This table holds calculated formation energy, product of resistivity and mean free path and Drude plasma energy for 7 crystals of space group Imm2 that contain carbon. The method is PBE, the program VASP.

| crystal | formation energy (eV/atom) | resistivity × mean free path (×10⁻¹⁶ Ω m²) | Drude plasma energy (eV) |
|---|---|---|---|
| Hf2NbCN2 | −1.351 | 9.4 | 6.453 |
| TiTaWC3 | −0.530 | 8.3 | 6.460 |
| TaNbWC3 | −0.357 | 7.8 | 6.842 |
| ZrHf2CN2 | −1.555 | 9.5 | 6.898 |
| Hf2TiCN2 | −1.517 | 9.7 | 6.085 |
| HfTaWC3 | −0.517 | 9.1 | 6.263 |
| TaVWC3 | −0.314 | 7.2 | 6.136 |

Of all entries, TaVWC3 has the highest formation energy (−0.314 eV/atom) and ZrHf2CN2 the lowest (−1.555 eV/atom). The product of resistivity and mean free path mostly falls as the formation energy rises: a higher formation energy tends to mean a smaller product of resistivity and mean free path.

Exceptions exist. For Hf2TiCN2, the formation energy is −1.517 eV/atom and the product of resistivity and mean free path 9.7 ×10⁻¹⁶ Ω m², for ZrHf2CN2 they are −1.555 eV/atom and 9.5 ×10⁻¹⁶ Ω m², so the formation energy of Hf2TiCN2 is higher while its product of resistivity and mean free path is larger. The mean formation energy is −0.429 eV/atom among the 4 crystals that contain tantalum and −1.474 eV/atom among the rest.